# Density and volume per atom for a set of crystals that contain indium

Using SevenNet 0.13.0 with SevenNet-0+D3(BJ), we obtained the density and volume per atom of 10 crystals that contain indium, listed below. We list the mean atomic mass for reference. It follows from the formula.

```
crystal     structure  mean atomic mass (u)  density (g/cm³)  volume per atom (Å³)
Lu2InN3          Immm                    84             10.8                 13.04
Sr2TaInO6       Fm-3m                    57              6.8                 13.85
In2BiSb         P-4m2                   140              6.3                 36.72
YScInN3          I4mm                    48              6.2                 12.92
Sr2In2O5         Ima2                    54              5.7                 15.82
AlInO3             Cm                    38              5.6                 11.25
In4TeSe2S        P3m1                    97              5.4                 30.02
Ga3InSe2S2       P3m1                    68              4.6                 24.42
GaInP2             Cm                    62              4.5                 22.70
AlIn4P5           R3m                    64              4.4                 24.37
```

- At the two ends of the volume per atom range sit In2BiSb, with 36.72 Å³, and AlInO3, with 11.25 Å³.
- Crystals with a higher mean atomic mass tend to have a larger volume per atom as well.
- For Lu2InN3 and GaInP2 the pattern is reversed: Lu2InN3 leads in mean atomic mass (84 u against 62 u), yet its volume per atom is smaller (13.04 Å³ against 22.70 Å³).
- The 3 crystals that contain oxygen have a mean volume per atom of 13.64 Å³, compared with 23.46 Å³ for the rest.

These results do not tell us if every crystal listed can be made. Some exist only on paper.